Here we look at 9 tantalum-doped crystals. For each one, the table gives the distance to the site's neighbours and change in volume per atom as calculated with SevenNet-l3i5+D3(BJ) using SevenNet 0.13.0.

| crystal | crystal structure | defect | mean distance to neighbours (Å) | change in volume (%) |
|---|---|---|---|---|
| ZrHf3Se5S3 | P3m1 | Ta-doped, cell of 36 atoms | 2.55 | -1.413 |
| Mg3Nb6O11 | P-3m1 | Ta-doped, cell of 40 atoms | 2.11 | -0.038 |
| Hf2Se3S | P3m1 | Ta-doped, cell of 24 atoms | 2.56 | -1.977 |
| MoSnS4 | P-6m2 | Ta-doped, cell of 24 atoms | 2.47 | 0.068 |
| SrTiO3 | I4/mcm | Ta-doped, cell of 40 atoms | 2.64 | -0.741 |
| ZrHfO4 | P-4m2 | Ta-doped, cell of 24 atoms | 1.93 | -0.285 |
| GeSnSe3S | P3m1 | Ta-doped, −1.6% biaxial strain in the (0001) plane, cell of 24 atoms | 2.54 | -1.136 |
| Ti2SiGeO8 | Immm | Ta-doped, cell of 36 atoms | 1.98 | 1.437 |
| MoS2 | R3m | Ta-doped, cell of 36 atoms | 2.44 | 0.406 |

Among these crystals, Ta-doped Ti2SiGeO8 has the largest change in volume per atom (1.437 %). The smallest value, -1.977 %, is found for Ta-doped Hf2Se3S. One trend stands out: when the distance to the site's neighbours is larger, the change in volume per atom is in most cases smaller.

Exceptions do occur, such as Ta-doped MoS2 compared with Ta-doped ZrHfO4. With 2.44 Å against 1.93 Å, Ta-doped MoS2 has the larger distance to the site's neighbours, but its change in volume per atom (0.406 %) is larger than that of Ta-doped ZrHfO4 (-0.285 %). A second exception appears when we compare Ta-doped SrTiO3 with Ta-doped ZrHf3Se5S3. Of the two, Ta-doped SrTiO3 has the larger distance to the site's neighbours (2.64 Å against 2.55 Å), yet its change in volume per atom is larger than that of Ta-doped ZrHf3Se5S3 (-0.741 % against -1.413 %). Of the crystals listed, 3 contain selenium. Their mean change in volume per atom is -1.509 %, while the others have a mean of 0.141 %.